Crystals that contain niobium: density and volume per atom

Below you'll find the density and volume per atom of 11 crystals that contain niobium. Everything was calculated in VASP at the PBEsol level. The mean atomic mass follows directly from the chemical formula, so no calculation was needed for it.

```json
[
  {"crystal": "ZrNbPd2Si4 (Pm)", "density (g/cm³)": 6.83, "mean atomic mass (u)": 63.7, "volume per atom (Å³)": 15.480},
  {"crystal": "NbCu (Cmcm)", "density (g/cm³)": 8.95, "mean atomic mass (u)": 78.2, "volume per atom (Å³)": 14.512},
  {"crystal": "NaNbSe3 (R3c)", "density (g/cm³)": 4.88, "mean atomic mass (u)": 70.6, "volume per atom (Å³)": 24.022},
  {"crystal": "TaNbAs2 (P3m1)", "density (g/cm³)": 9.74, "mean atomic mass (u)": 105.9, "volume per atom (Å³)": 18.065},
  {"crystal": "HfNb (Cm)", "density (g/cm³)": 11.66, "mean atomic mass (u)": 135.7, "volume per atom (Å³)": 19.325},
  {"crystal": "HfNbPb2O6 (R3m)", "density (g/cm³)": 9.55, "mean atomic mass (u)": 78.2, "volume per atom (Å³)": 13.591},
  {"crystal": "NbAlN2 (P3m1)", "density (g/cm³)": 5.18, "mean atomic mass (u)": 37.0, "volume per atom (Å³)": 11.851},
  {"crystal": "Ti3NbO8 (C222)", "density (g/cm³)": 4.30, "mean atomic mass (u)": 30.4, "volume per atom (Å³)": 11.729},
  {"crystal": "NbCrSi (P-62m)", "density (g/cm³)": 7.01, "mean atomic mass (u)": 57.7, "volume per atom (Å³)": 13.667},
  {"crystal": "ZrNb3CN3 (Pm)", "density (g/cm³)": 8.09, "mean atomic mass (u)": 53.0, "volume per atom (Å³)": 10.872},
  {"crystal": "NbIn3 (Fm-3m)", "density (g/cm³)": 8.38, "mean atomic mass (u)": 109.3, "volume per atom (Å³)": 21.672}
]
```

In most cases, a crystal with a higher mean atomic mass also has a larger volume per atom. It doesn't hold for TaNbAs2 compared with NaNbSe3. Its mean atomic mass is higher (105.9 u against 70.6 u), yet its volume per atom, at 18.065 Å³, is smaller than that of NaNbSe3, at 24.022 Å³. The range of volume per atom runs from 10.872 Å³ for ZrNb3CN3 up to 24.022 Å³ for NaNbSe3.